Calculated mean nearest-neighbour distance and Fermi velocity of crystals that contain nickel

Calculations with PBE+D3(BJ) in VASP 6.6.1 have given us the mean nearest-neighbour distance and Fermi velocity of 9 crystals that contain nickel, which are set out in the table below.

```
crystal  structure  mean nearest-neighbour distance (Å)  mean Fermi velocity (×10⁵ m/s)
Ni2TeSe        R3m                                2.364                           4.611
NiPtSe2        R3m                                2.372                           5.767
NiPtTe2        R3m                                2.544                           6.995
Ni2TeS         R3m                                2.319                           5.088
NiS         P4/nmm                                2.202                           3.363
NiTeSe        P3m1                                2.470                           5.619
NiPtS2         R3m                                2.234                           4.988
ZnNiBrN        R3m                                2.228                           2.435
NiSe        P4/nmm                                2.357                           3.202
```

On the whole, crystals with a larger mean nearest-neighbour distance also tend to have a higher Fermi velocity, although the trend is not without exceptions. Against this trend, Ni2TeSe combines a larger mean nearest-neighbour distance than Ni2TeS (2.364 Å versus 2.319 Å) with a Fermi velocity that is lower (4.611 ×10⁵ m/s versus 5.088 ×10⁵ m/s). Of all the entries, NiPtTe2 shows the largest mean nearest-neighbour distance, namely 2.544 Å, and NiS the smallest, namely 2.202 Å.